For 11 crystals that contain potassium, the table reports the band gap, elastic constant C44 and shear modulus as calculated with PBEsol in GPAW 26.7.0.

```
crystal           structure  band gap (eV)  C44 (GPa)  shear modulus (GPa)
KLiMnS2               I-4m2          0.277        6.5                   14
Rb2KScF6              Fm-3m          6.523        1.0                    8
KZnBi                P4/nmm          0.000        8.2                   11
K2Ca2BiAs              P4mm          1.050        6.4                   10
K2LiInCl6            P4/mmm          1.365        2.2                    8
K3NaTe2O6               P-3          3.519       13.6                   17
KCu6AgO4               R-3m          1.044        2.0                    4
KTaSe3     cubic perovskite          0.000       23.7                   35
KBr               CsCl type          3.973        5.9                   10
KTaO3      cubic perovskite          2.081       98.4                  128
KAlO2                 Fd-3m          2.883       68.5                   35
```

The table shows a tendency for the elastic constant C44 to be higher when the shear modulus is higher. One exception involves KLiMnS2 and KZnBi. The shear modulus of KLiMnS2 (14 GPa) exceeds that of KZnBi (11 GPa), while its elastic constant C44 (6.5 GPa) is lower than that of KZnBi (8.2 GPa). KTaO3 shows the highest shear modulus in the table, at 128 GPa, while KCu6AgO4 shows the lowest shear modulus, at 4 GPa. Averaged over the 4 crystals that contain oxygen, the shear modulus is 46 GPa. The remaining crystals average 14 GPa.